**Debye temperature and lattice parameter c of crystals of space group P2/c**

Listed below are 8 crystals of space group P2/c with their Debye temperature and lattice parameter c, each worked out in VASP with PBEsol.

```
crystal,elastic Debye temperature (K),c (Å)
NbAlO4,657.10,4.87
TaGaO4,500.25,4.97
NbInO4,469.80,5.15
ZnOsO4,410.88,5.09
ZnWO4,404.15,4.93
LiLuF4,297.19,5.20
ZnWS4,217.79,5.70
ZnWSe4,176.65,6.18
```

On the whole, crystals with a larger lattice parameter c have a lower Debye temperature, though not every pair follows this. Not all crystals follow this pattern. The lattice parameter c is larger for NbInO4 (5.15 Å) than for ZnWO4 (4.93 Å), whereas the Debye temperature of NbInO4 (469.80 K) is higher than that of ZnWO4 (404.15 K). The 5 crystals that contain oxygen have a mean Debye temperature of 488.44 K. The others average 230.54 K.